### Table of calculated Fermi velocity and mean nearest-neighbour distance for elemental crystals

All values of Fermi velocity and mean nearest-neighbour distance in the table refer to 12 elemental crystals and were computed with VASP at the r2SCAN level.

| crystal | structure | mean Fermi velocity (×10⁵ m/s) | mean nearest-neighbour distance (Å) |
|---|---|---|---|
| Mg | bcc | 11.483 | 3.0740 |
| Sn | Imma | 13.203 | 3.0421 |
| Pd | bcc | 4.923 | 2.6957 |
| Ca | bcc | 4.175 | 3.8419 |
| Ru | fcc | 7.072 | 2.6796 |
| Pt | P6_3/mmc | 3.555 | 2.7640 |
| Cs | hcp | 6.065 | 5.5863 |
| Ce | hcp | 2.800 | 3.0854 |
| Co | fcc | 5.414 | 2.4849 |
| Pd | Cmcm | 3.427 | 2.6622 |
| Cu | Cmcm | 10.603 | 2.4409 |
| Re | hcp | 5.713 | 2.7418 |

Comparing the mean nearest-neighbour distance with the Fermi velocity, we find no clear trend in this table.